Mean nearest-neighbour distance, heat capacity at 300 K, linear thermal expansion coefficient at 300 K and Grüneisen parameter of crystals of space group Pm-3m that contain tellurium

Below are mean nearest-neighbour distance, heat capacity at 300 K, linear thermal expansion coefficient at 300 K and Grüneisen parameter for 16 crystals of space group Pm-3m that contain tellurium. Every value is a calculated result. The calculations used PBEsol and were run in VASP.

| crystal | mean nearest-neighbour distance (Å) | isobaric heat capacity at 300 K (J/(K·mol of atoms)) | linear thermal expansion at 300 K (×10⁻⁶/K) | Grüneisen parameter at 300 K |
|---|---|---|---|---|
| K8Te3Se | 3.40 | 25.3 | 27.94 | 1.305 |
| BaSr3Te4 | 3.35 | 25.0 | 15.25 | 1.467 |
| Ba3SrTe4 | 3.44 | 25.1 | 15.03 | 1.470 |
| SrCa3Te4 | 3.19 | 24.7 | 15.68 | 1.490 |
| Sr3CaTe4 | 3.27 | 24.9 | 15.75 | 1.499 |
| Ca4TeSe3 | 3.00 | 24.4 | 15.67 | 1.538 |
| La4P3Te | 3.04 | 24.3 | 10.01 | 1.603 |
| Ca4Te3Se | 3.10 | 24.6 | 16.83 | 1.609 |
| Sr4TeS3 | 3.08 | 24.5 | 15.80 | 1.626 |
| Ca4TeS3 | 2.92 | 24.0 | 16.26 | 1.664 |
| Ca3PbTe4 | 3.18 | 24.9 | 17.11 | 1.670 |
| Ba4TeS3 | 3.26 | 24.9 | 15.76 | 1.670 |
| La4PTe3 | 3.15 | 25.1 | 12.14 | 1.843 |
| LaPb3Te4 | 3.23 | 25.7 | 16.50 | 1.858 |
| CaPb3Te4 | 3.21 | 25.3 | 17.96 | 1.937 |
| Sn3PbTe4 | 3.16 | 25.6 | 19.45 | 2.192 |

The mean nearest-neighbour distance ranges from 2.92 Å for Ca4TeS3 to 3.44 Å for Ba3SrTe4. Crystals with a larger mean nearest-neighbour distance mostly have a higher heat capacity at 300 K as well. The tendency does not hold for every pair. For Sr3CaTe4, the mean nearest-neighbour distance is larger than for Sn3PbTe4 (3.27 Å and 3.16 Å), but the heat capacity at 300 K is lower (24.9 J/(K·mol of atoms) and 25.6 J/(K·mol of atoms)). Going down the group in the series Ca4TeS3 2.92 Å, Sr4TeS3 3.08 Å, Ba4TeS3 3.26 Å, the mean nearest-neighbour distance increases at every step.